# Table of work function and density of states near the Fermi level for films that contain nitrogen

The work function and density of states near the Fermi level of 13 films that contain nitrogen were calculated with PBE, using SIESTA, and are given in the table. All structures had been relaxed with PBEsol before these calculations.

| crystal | crystal structure | film | work function (eV) | DOS within 0.2 eV of the Fermi level (states/eV per atom) |
|---|---|---|---|---|
| ZrTiN2(11-20) | R-3m | 9.3 Å | 2.35 | 0.36 |
| ZrHfCN(11-20) | R3m | 9.7 Å | 2.79 | 0.37 |
| TaMoN2(11-20) | P3m1 | 6.1 Å | 3.58 | 0.37 |
| Ti3Nb2N5(110) | I4/mmm | 8.6 Å | 2.75 | 0.40 |
| HfN(001) | rock salt | 9.0 Å | 1.72 | 0.41 |
| TiNbCN(11-20) | R3m | 4.6 Å | 3.56 | 0.46 |
| NbN(11-20) | NiAs type | 7.4 Å | 3.61 | 0.53 |
| Nb3VN4(11-20) | P-6m2 | 7.3 Å | 3.53 | 0.57 |
| MoN(10-10) | P6_3/mmc | 7.4 Å | 4.45 | 0.62 |
| Ta2V3CN4(110) | I4/mmm | 4.2 Å | 3.02 | 0.72 |
| TaNbN2(11-20) | P-6m2 | 4.4 Å | 3.55 | 0.81 |
| ZrHf3CN(010) | Amm2 | 7.5 Å | 2.79 | 0.83 |
| Zr2N(100) | rutile | 5.4 Å | 2.57 | 1.29 |

Density of states near the Fermi level is highest for Zr2N(100) (1.29 states/eV per atom) and lowest for ZrTiN2(11-20) (0.36 states/eV per atom). Here density of states near the Fermi level says little about work function. For the 3 crystals that contain titanium, mean density of states near the Fermi level is 0.41 states/eV per atom. For all others it is 0.65 states/eV per atom.